In this example we look at 11 films with (0001) faces. For each of them the table gives the mean nearest-neighbour distance and surface energy, all calculated with WC using SIESTA.

```
crystal       crystal structure    film  mean nearest-neighbour distance (Å)  surface energy (J/m²)
Ga2Se3(0001)               R-3c   8.8 Å                               2.5801                  -0.01
Pb(0001)                    hcp  14.6 Å                               3.4320                   0.46
Li3Ag(0001)            P6_3/mmc   9.3 Å                               2.7434                   0.76
Ag3Sn(0001)            P6_3/mmc   9.5 Å                               2.9322                   0.85
GeO2(0001)               P3_121   9.4 Å                               1.7679                   1.01
In2O3(0001)                R-3c   4.9 Å                               2.0523                   1.31
Rh2O3(0001)                R-3c   4.7 Å                               1.9465                   1.47
Ti2O3(0001)                R-3c   6.9 Å                               1.9144                   1.95
CoNi2(0001)               P-3m1  18.0 Å                               2.4308                   2.45
Fe3Ni2(0001)               R-3m   8.1 Å                               2.3225                   2.90
Si3N4(0001)              P6_3/m   7.3 Å                               1.6901                   3.00
```

The surface energy and the mean nearest-neighbour distance generally move in opposite directions here: where the surface energy is higher, the mean nearest-neighbour distance is usually smaller. An exception can be found in CoNi2(0001) and GeO2(0001). With 2.45 J/m², CoNi2(0001) has a higher surface energy than GeO2(0001) with 1.01 J/m², yet its mean nearest-neighbour distance (2.4308 Å) is larger than the mean nearest-neighbour distance of GeO2(0001) (1.7679 Å). The tendency also fails for Ag3Sn(0001) compared with Ga2Se3(0001). Here Ag3Sn(0001) is the crystal with the higher surface energy (0.85 J/m² versus -0.01 J/m²), and still its mean nearest-neighbour distance is larger, since it comes to 2.9322 Å, whereas Ga2Se3(0001) has 2.5801 Å.